Calculations with PBEsol in VASP yield the density, mean nearest-neighbour distance, formation energy and density of states near the Fermi level for 8 crystals that contain aluminium. These values make up the table.

| crystal | density (g/cm³) | mean nearest-neighbour distance (Å) | formation energy (eV/atom) | DOS within 0.2 eV of the Fermi level (states/eV per atom) |
|---|---|---|---|---|
| Hf3VAlSi3 (Pm) | 8.9 | 2.5343 | -0.65 | 0.3 |
| Ti2AlCo (P4/mmm) | 5.4 | 2.6642 | -0.31 | 1.2 |
| AlFe2Rh (P4/mmm) | 8.2 | 2.5465 | -0.16 | 0.8 |
| TiAlCoAg (Pmmm) | 7.1 | 2.5742 | -0.15 | 0.9 |
| LiAl (P4/mmm) | 1.9 | 2.7021 | -0.10 | 0.3 |
| Al3Cu3Ag2 (C2/m) | 7.2 | 2.5453 | -0.08 | 0.2 |
| Ta2AlAg (Pmmm) | 12.4 | 2.7280 | 0.02 | 0.6 |
| AlSb (I-4m2) | 5.4 | 2.8212 | 0.05 | 0.4 |

The mean nearest-neighbour distance is largest for AlSb (2.8212 Å). It is smallest for Hf3VAlSi3 (2.5343 Å). Crystals with a higher formation energy tend to have a larger mean nearest-neighbour distance as well. The tendency does not hold for Al3Cu3Ag2 and Ti2AlCo. Although the formation energy is higher for Al3Cu3Ag2, at -0.08 eV/atom compared with -0.31 eV/atom, its mean nearest-neighbour distance of 2.5453 Å is smaller than the 2.6642 Å of Ti2AlCo.